Below are 7 crystals that contain lead. Their density and volume per atom were calculated with PBE0. The program was VASP 6.6.1. Note the difference between the columns. The mean atomic mass follows from the formula, not from the calculations.

| crystal | structure | density (g/cm³) | volume per atom (Å³) | mean atomic mass (u) |
|---|---|---|---|---|
| MgSnPbS3 | P3m1 | 5.40 | 22.9 | 74.40 |
| PbO | rock salt | 10.54 | 17.6 | 111.60 |
| HgPbS2 | P-4m2 | 6.40 | 30.6 | 117.98 |
| MgSnPbTe3 | P3m1 | 6.55 | 31.0 | 122.17 |
| HgPbSe2 | P-4m2 | 6.80 | 34.6 | 141.43 |
| Pb4TeSe3 | Cmmm | 8.11 | 30.5 | 149.16 |
| HgPbTe2 | P-4m2 | 6.64 | 41.5 | 165.75 |

HgPbTe2 has the largest volume per atom, with 41.5 Å³. PbO has the smallest, with 17.6 Å³. The volume per atom and the mean atomic mass tend to rise together. There may be exceptions. Compare MgSnPbTe3 with Pb4TeSe3. MgSnPbTe3 has a volume per atom of 31.0 Å³, Pb4TeSe3 one of 30.5 Å³. Still, MgSnPbTe3 has a lower mean atomic mass, with 122.17 u against 149.16 u. In HgPbS2 30.6 Å³, HgPbSe2 34.6 Å³, HgPbTe2 41.5 Å³, one element moves down its group. The volume per atom increases every time.